For 7 crystals of two elements we calculated the elastic constant C13, minimum direct gap and elastic constant C33 with optB88-vdW in SIESTA, and the table collects the results.

| crystal | C13 (GPa) | minimum direct gap (eV) | C33 (GPa) |
|---|---|---|---|
| HgTe (P3_121) | 31.26 | 0.461 | 63 |
| PtS2 (CdI2 type) | 27.60 | 0.737 | 27 |
| MoTe2 (P6_3/mmc) | 6.81 | 0.911 | 32 |
| ZrS2 (P6_3mc) | 12.91 | 1.400 | 43 |
| TiO2 (P4_2/mnm) | 155.07 | 1.779 | 477 |
| ZrO2 (P4_2/nmc) | 56.54 | 4.003 | 277 |
| HfO2 (P4_2/nmc) | 61.69 | 4.660 | 292 |

As a rough pattern, crystals with a higher elastic constant C33 also tend to have a larger minimum direct gap, though not every pair follows it. Not every pair fits. For HgTe the elastic constant C33 is 63 GPa and for MoTe2 it is 32 GPa, so HgTe is ahead there. Its minimum direct gap, however, is smaller: 0.461 eV for HgTe, 0.911 eV for MoTe2. Averaged over the 3 crystals that contain oxygen, the minimum direct gap is 3.481 eV. Over the remaining crystals it is 0.877 eV.